Calculations with BLYP, run in VASP, supply the mean nearest-neighbour distance and longitudinal speed of sound of the 9 crystals of three elements in the table.

```
crystal	structure	mean nearest-neighbour distance (Å)	longitudinal speed of sound (km/s)
LiZnAs	half-Heusler	2.636	4.6
HfGeO4	Cmmm	1.984	6.7
BaTaO3	cubic perovskite	2.263	5.8
TiNbAl2	P4/mmm	2.870	6.4
BaTiO3	cubic perovskite	2.208	7.0
LiZnP	half-Heusler	2.536	5.8
BaZrO3	cubic perovskite	2.317	6.6
V2FeMo	Heusler	2.603	6.5
V2FeW	Heusler	2.613	5.7
```

On the whole, the longitudinal speed of sound falls as the mean nearest-neighbour distance rises: where the mean nearest-neighbour distance is larger, the longitudinal speed of sound is mostly lower. V2FeMo and BaTaO3 run against this trend: V2FeMo has the larger mean nearest-neighbour distance (2.603 Å against 2.263 Å), yet its longitudinal speed of sound is higher, 6.5 km/s against 5.8 km/s. A further exception involves TiNbAl2 and V2FeW. The mean nearest-neighbour distance of TiNbAl2 is larger than that of V2FeW (2.870 Å versus 2.613 Å), but the longitudinal speed of sound of TiNbAl2, at 6.4 km/s, is higher than the 5.7 km/s of V2FeW. Of all entries, BaTiO3 shows the highest longitudinal speed of sound (7.0 km/s), while LiZnAs shows the lowest (4.6 km/s).